# Computed values: substitution energy and distance to the site's neighbours of point defects in crystals that contain carbon

The table below lists the substitution energy and distance to the site's neighbours of 14 point defects in crystals that contain carbon, all calculated with r2SCAN in the unnamed plane-wave code.

| crystal | crystal structure | defect | substitution energy (eV) | mean distance to neighbours (Å) |
|---|---|---|---|---|
| MoSi3C4 | P3m1 | Al-doped, cell of 32 atoms | 0.8 | 1.9867 |
| Si2Ge2SnC | P3m1 | P-doped, −2% biaxial strain in the (0001) plane, cell of 24 atoms | 0.1 | 2.2927 |
| Ti6AlSiC4 | P-6m2 | O-doped, cell of 48 atoms | -3.7 | 2.1523 |
| SnC | P3m1 | O-doped, cell of 24 atoms | -1.7 | 1.4744 |
| V2AlC | P6_3/mmc | N-doped, cell of 32 atoms | -1.2 | 1.9982 |
| Si7C | C2/m | N-doped, cell of 32 atoms | -0.7 | 2.1365 |
| TaNbC2 | R-3m | V-doped, cell of 28 atoms | 0.5 | 2.2066 |
| Nb2GaC | P6_3/mmc | Al-doped, cell of 32 atoms | 0.1 | 2.9856 |
| Ta2W2CN3 | Cmm2 | Nb-doped, cell of 32 atoms | -2.2 | 2.2273 |
| Si3GeSn2C4 | R3m | P-doped, cell of 30 atoms | -0.5 | 2.3803 |
| Zr6CN3 | R3 | S-doped, cell of 30 atoms | 0.8 | 2.4741 |
| Zr2Ta5C7 | C2/m | V-doped, cell of 28 atoms | 0.9 | 2.2370 |
| SiC | P3m1 | Cu-doped, cell of 70 atoms | 5.2 | 2.0057 |
| NbMo3C2N2 | P3m1 | O-doped, +1.2% biaxial strain in the (0001) plane, cell of 32 atoms | -1.0 | 2.2764 |

Among these crystals, Cu-doped SiC has the highest substitution energy (5.2 eV). The lowest value, -3.7 eV, is found for O-doped Ti6AlSiC4. It is worth checking whether distance to the site's neighbours and substitution energy are related. For these crystals, no clear link can be seen. Even with almost the same distance to the site's neighbours, 1.9867 Å for Al-doped MoSi3C4 and 2.0057 Å for Cu-doped SiC, these two crystals differ clearly in substitution energy, at 0.8 eV and 5.2 eV. The defects are neutral, and their energies are for atoms exchanged with the pure elements.